# Mean nearest-neighbour distance, formation energy and density across crystals that contain chromium

This brief covers 11 crystals that contain chromium. For each, it gives mean nearest-neighbour distance, formation energy and density. The values come from MACE-MPA-0 calculations run in MACE.

```
crystal              mean nearest-neighbour distance (Å)  formation energy (eV/atom)  density (g/cm³)
Nb3CrN4 (R-3m)                                     2.151                       −0.81              7.8
CrSb2 (Pnn2)                                       2.708                        0.08              7.2
CrB (Pnma)                                         1.955                       −0.53              6.2
CrWN2 (P4/mmm)                                     2.102                       −0.19             11.7
MnCrAlSb (P2_1)                                    2.577                        0.07              6.8
ZrHfCrN3 (Imm2)                                    1.988                       −1.31              9.2
ZnCrFeCo (F-43m)                                   2.538                        0.23              7.7
Nb2CrFe (P4/mmm)                                   2.673                       −0.02              8.3
TiCrCN (R3m)                                       2.015                       −0.78              6.0
Hf2NbCr2MoN6 (Amm2)                                2.081                       −0.95              9.5
NbCrCN (R3m)                                       2.074                       −0.48              7.3
```

The formation energy and the mean nearest-neighbour distance tend to rise together. Crystals with a higher formation energy mostly have a larger mean nearest-neighbour distance. The trend fails for CrB and Hf2NbCr2MoN6. By formation energy, CrB is ahead: −0.53 eV/atom against −0.95 eV/atom. By mean nearest-neighbour distance, the result is smaller for CrB: 1.955 Å against 2.081 Å.

One more case is NbCrCN against Nb3CrN4. For formation energy, NbCrCN has −0.48 eV/atom and Nb3CrN4 has −0.81 eV/atom. For mean nearest-neighbour distance, NbCrCN has 2.074 Å and Nb3CrN4 has 2.151 Å. NbCrCN thus combines the higher formation energy with the smaller mean nearest-neighbour distance. A mean formation energy of −0.75 eV/atom holds for the 6 crystals that contain nitrogen. The remaining ones average −0.03 eV/atom. No crystal here exceeds ZnCrFeCo in formation energy, at 0.23 eV/atom. None falls below ZrHfCrN3, at −1.31 eV/atom.

Not all of these crystals are known to be makeable. The calculations do not settle this. Some exist only on paper.